The table below lists the net spin moment per atom and mean nearest-neighbour distance of 12 crystals that contain oxygen, as calculated with PBE in VASP 6.6.1.

| crystal | net moment per atom (μB) | mean nearest-neighbour distance (Å) |
|---|---|---|
| GdYO2 (R3m) | 2.114 | 2.286 |
| CdCoO2 (P4/mmm) | 0.750 | 2.253 |
| TiTaPb2O6 (P4/mmm) | 0.057 | 2.157 |
| MnZnSO (P3m1) | 1.250 | 2.114 |
| MnIrBi2O6 (P4mm) | 0.426 | 2.087 |
| NaTi4BiO8 (R3m) | 0.147 | 2.012 |
| Hf3VO8 (Amm2) | 0.083 | 1.998 |
| CaCu3Ru4O12 (Im-3) | 0.185 | 1.988 |
| MnO (P4_2/mmc) | 1.732 | 1.975 |
| HfTa2NiO8 (P2) | 0.167 | 1.972 |
| LaAl2FeO6 (R32) | 0.500 | 1.965 |
| Li2TaMn3O8 (C2/m) | 0.283 | 1.927 |

No clear relation between net spin moment per atom and mean nearest-neighbour distance is apparent in this table. The mean net spin moment per atom is 0.169 μB among the 3 crystals that contain tantalum and 0.799 μB among those that do not. Of the crystals listed, GdYO2 has the largest net spin moment per atom, 2.114 μB, and TiTaPb2O6 has the smallest net spin moment per atom, 0.057 μB.